# Calculated surface energy and mean nearest-neighbour distance of films with (001) faces

For 11 films with (001) faces, the surface energy and mean nearest-neighbour distance were calculated with PET-OMAD-S, using UPET, and are collected in the following table.

```
crystal       crystal structure    film  surface energy (J/m²)  mean nearest-neighbour distance (Å)
SrS(001)              rock salt  11.8 Å                    0.4                                 2.95
NiO(001)              rock salt  12.3 Å                    0.5                                 1.97
AgP2(001)                P2_1/c   3.6 Å                    0.8                                 2.22
Ag(001)                     fcc   8.1 Å                    1.2                                 2.84
PdGe(001)                  Pnma   6.3 Å                    1.3                                 2.47
Li2Pt3B(001)             P4_332   5.1 Å                    1.7                                 2.24
WMo2Si6(001)               C222  13.2 Å                    1.8                                 2.50
W2MoSi6(001)               C222  13.2 Å                    1.9                                 2.50
Be3Cu(001)                 C2/m  19.3 Å                    2.2                                 2.20
Mg2ZnO3(001)               Immm   4.5 Å                    2.3                                 2.07
W(001)                      bcc  15.9 Å                    4.3                                 2.68
```

In this table, the mean nearest-neighbour distance does not follow the surface energy in any clear way.